Computed density of states near the Fermi level, Poisson's ratio and Young's modulus for crystals of two elements

Using the unnamed code at the PBEsol level, we calculated the density of states near the Fermi level, Poisson's ratio and Young's modulus of 11 crystals of two elements. The table summarizes the results.

| crystal | DOS within 0.2 eV of the Fermi level (states/eV per atom) | Poisson's ratio | Young's modulus (GPa) |
|---|---|---|---|
| V5Au (Cmmm) | 0.947 | 0.33 | 204 |
| AlAg7 (Fm-3m) | 0.229 | 0.35 | 110 |
| Al3Rh5 (Cmmm) | 0.637 | 0.33 | 228 |
| TaAg5 (C2/m) | 0.401 | 0.35 | 124 |
| AlNi2 (I4/mmm) | 0.637 | 0.37 | 145 |
| AcN (wurtzite) | 0.075 | 0.40 | 47 |
| Fe3Si (Pm-3n) | 0.816 | 0.28 | 264 |
| ScIn3 (Cu3Au type) | 0.478 | 0.32 | 71 |
| LiIn3 (Cu3Au type) | 0.422 | 0.35 | 35 |
| Cr3B2 (P4/mbm) | 0.765 | 0.22 | 532 |
| Ta8Pd (I4/mmm) | 0.749 | 0.34 | 205 |

At the extremes of density of states near the Fermi level lie V5Au, with 0.947 states/eV per atom, and AcN, with 0.075 states/eV per atom. A higher density of states near the Fermi level mostly goes with a higher Young's modulus. V5Au departs from this trend: its density of states near the Fermi level of 0.947 states/eV per atom exceeds the 0.637 states/eV per atom of Al3Rh5, yet its Young's modulus of 204 GPa is lower than the 228 GPa of Al3Rh5.